### Table of degree of spin polarisation near the Fermi level and volume per atom for crystals that contain lithium

Please find below the degree of spin polarisation near the Fermi level and volume per atom of 19 crystals that contain lithium, which I calculated with PBEsol in the unnamed plane-wave code.

| crystal | structure | degree of spin polarisation (%) | volume per atom (Å³) |
|---|---|---|---|
| Li2NdSm | Heusler | 80.6 | 28.02 |
| Li3CrS4 | P-43m | 100.0 | 25.04 |
| LiDy4MnCd2 | R-3m | 82.9 | 24.38 |
| LiDy4Cd2Fe | R-3m | 83.2 | 23.50 |
| LiDy4Cd2Re | R-3m | 75.3 | 23.49 |
| LiMnBi2 | P4/nmm | 20.5 | 22.86 |
| LiTiTe2 | P-3m1 | 15.9 | 22.29 |
| LiDySe2 | R-3m | 98.6 | 22.15 |
| Li2TmIn | Heusler | 84.8 | 20.27 |
| Li2FeCl4 | Cmmm | 100.0 | 18.43 |
| Li4In2CoCu | R3m | 15.9 | 14.65 |
| Ca2LiRuO6 | I4/m | 41.5 | 10.83 |
| LiNi8 | I4/mmm | 74.7 | 10.39 |
| LiTiCo6C2 | P4/mmm | 45.1 | 10.06 |
| Li2CuO2 | Immm | 3.6 | 9.68 |
| Li2MnO2 | Immm | 99.9 | 9.59 |
| Li2VGaO4 | C2/m | 100.0 | 8.83 |
| Li2FeCoO4 | I-4m2 | 53.5 | 7.99 |
| LiFeO2 | R-3m | 100.0 | 7.92 |

The degree of spin polarisation near the Fermi level is 98.6 % for LiDySe2 and 99.9 % for Li2MnO2, practically the same. The volume per atom, by contrast, is 22.15 Å³ and 9.59 Å³ respectively. There is no evident connection between the degree of spin polarisation near the Fermi level and the volume per atom among these crystals.